The 8 gallium vacancies in the table were treated with PBEsol in GPAW 26.7.0, and their outward shift of the neighbours, maximum shift of a host atom and maximum atomic spin moment are given as calculated.

| crystal | crystal structure | defect | mean outward shift of neighbours (Å) | max. shift of a host atom (Å) | max. spin moment of an atom (μB) |
|---|---|---|---|---|---|
| Al3Ga4As7 | R3m | Ga vacancy (site 4 of 4), cell of 41 atoms | -0.3 | 0.30 | 0.10 |
| AlGa2As3 | P3m1 | Ga vacancy (site 1 of 4), cell of 35 atoms | -0.3 | 0.35 | 0.10 |
| Mn3Ga | I4/mmm | Ga vacancy, cell of 31 atoms | -0.1 | 0.08 | 2.67 |
| MnGa2S4 | I-4 | Ga vacancy (site 1 of 2), cell of 34 atoms | 0.0 | 0.09 | 4.04 |
| Ga6TeSe5 | – | Ga vacancy (next to 1 Ga, 2 Se and 1 Te), sheet, cell of 35 atoms | -0.3 | 1.42 | 0.13 |
| Ga2SeS | – | Ga vacancy (next to 1 Ga and 3 S), sheet, cell of 35 atoms | -0.6 | 1.36 | 0.05 |
| GaS | – | Ga vacancy, sheet, cell of 35 atoms | -0.3 | 1.30 | 0.14 |
| Ga2CS | R3m | Ga vacancy (3-fold site), cell of 27 atoms | 0.3 | 0.30 | 0.25 |

The smallest maximum shift of a host atom, 0.08 Å, belongs to the Ga vacancy in Mn3Ga, and the largest, 1.42 Å, to the Ga vacancy in Ga6TeSe5. Crystals with a larger maximum shift of a host atom tend to have a smaller outward shift of the neighbours. The trend does not hold for the Ga vacancy in Ga2CS relative to the Ga vacancy in Mn3Ga. The maximum shift of a host atom is larger for the Ga vacancy in Ga2CS (0.30 Å) than for the Ga vacancy in Mn3Ga (0.08 Å), while the outward shift of the neighbours is larger for the Ga vacancy in Ga2CS (0.3 Å) than for the Ga vacancy in Mn3Ga (-0.1 Å).